Crystals of space group Im-3m that contain copper compared by volume per atom and bulk modulus

Using MACE 0.3.16 and MACE-MPA-0, the volume per atom and bulk modulus were calculated for 6 crystals of space group Im-3m that contain copper, as listed in the table below.

| crystal | volume per atom (Å³) | bulk modulus (GPa) |
|---|---|---|
| Sc4Al3Cu | 18.92 | 80.68 |
| Ca3Cu8 | 17.32 | 61.75 |
| Ti3AlCu4 | 14.25 | 114.97 |
| V7Cu | 13.07 | 165.41 |
| Al4NiCu3 | 12.76 | 137.74 |
| Al4Ni3Cu | 12.24 | 163.32 |

As a rule, the volume per atom goes down as the bulk modulus goes up, though not in every case. Sc4Al3Cu and Ca3Cu8 go against this: Sc4Al3Cu has a bulk modulus of 80.68 GPa and Ca3Cu8 one of 61.75 GPa, but the volume per atom is 18.92 Å³ for Sc4Al3Cu and 17.32 Å³ for Ca3Cu8, so that of Sc4Al3Cu is larger. The volume per atom ranges from 12.24 Å³ for Al4Ni3Cu up to 18.92 Å³ for Sc4Al3Cu.